# The density of states near the Fermi level and distance to the site's neighbours of point defects in crystals that contain tellurium

For each of 13 point defects in crystals that contain tellurium, the table gives the density of states near the Fermi level and distance to the site's neighbours, computed with PBEsol using the GPAW code.

```json
[
  {"crystal": "GaIn2Te2Se", "crystal structure": "P3m1", "defect": "12.5% Pb", "DOS within 0.4 eV of the Fermi level (states/eV per atom)": 0.41, "mean distance to neighbours (Å)": 3.117},
  {"crystal": "Te", "crystal structure": "P4/mmm", "defect": "12.5% Se", "DOS within 0.4 eV of the Fermi level (states/eV per atom)": 0.55, "mean distance to neighbours (Å)": 3.051},
  {"crystal": "GaGeSbTe4", "crystal structure": "–", "defect": "Sn-doped, sheet, cell of 28 atoms", "DOS within 0.4 eV of the Fermi level (states/eV per atom)": 0.41, "mean distance to neighbours (Å)": 2.900},
  {"crystal": "TiMoTe4", "crystal structure": "–", "defect": "25% Bi, sheet", "DOS within 0.4 eV of the Fermi level (states/eV per atom)": 0.61, "mean distance to neighbours (Å)": 3.090},
  {"crystal": "WMoTe4", "crystal structure": "–", "defect": "6.25% P, sheet", "DOS within 0.4 eV of the Fermi level (states/eV per atom)": 0.29, "mean distance to neighbours (Å)": 2.437},
  {"crystal": "TlCu2Te2", "crystal structure": "I4/mmm", "defect": "25% Ni", "DOS within 0.4 eV of the Fermi level (states/eV per atom)": 0.44, "mean distance to neighbours (Å)": 2.626},
  {"crystal": "Ti2PTe2", "crystal structure": "–", "defect": "14.3% B, sheet", "DOS within 0.4 eV of the Fermi level (states/eV per atom)": 0.52, "mean distance to neighbours (Å)": 2.306},
  {"crystal": "Sb2Te3", "crystal structure": "Immm", "defect": "16.7% Bi", "DOS within 0.4 eV of the Fermi level (states/eV per atom)": 0.55, "mean distance to neighbours (Å)": 3.136},
  {"crystal": "PdPtTe2", "crystal structure": "Pmmm", "defect": "25% Ag", "DOS within 0.4 eV of the Fermi level (states/eV per atom)": 0.26, "mean distance to neighbours (Å)": 2.711},
  {"crystal": "FeTe2", "crystal structure": "Pnnm", "defect": "25% Co", "DOS within 0.4 eV of the Fermi level (states/eV per atom)": 0.53, "mean distance to neighbours (Å)": 2.540},
  {"crystal": "SnTeSe", "crystal structure": "–", "defect": "25% As, sheet", "DOS within 0.4 eV of the Fermi level (states/eV per atom)": 0.40, "mean distance to neighbours (Å)": 2.677},
  {"crystal": "CuTe", "crystal structure": "–", "defect": "25% Cl, sheet", "DOS within 0.4 eV of the Fermi level (states/eV per atom)": 0.50, "mean distance to neighbours (Å)": 2.392},
  {"crystal": "MoTe2", "crystal structure": "–", "defect": "8.33% Bi, sheet", "DOS within 0.4 eV of the Fermi level (states/eV per atom)": 0.40, "mean distance to neighbours (Å)": 3.091}
]
```

The density of states near the Fermi level and the distance to the site's neighbours show no clear relation to each other here. TiMoTe4 with 25% Bi has the highest density of states near the Fermi level in the table, 0.61 states/eV per atom, and PdPtTe2 with 25% Ag the lowest density of states near the Fermi level, 0.26 states/eV per atom.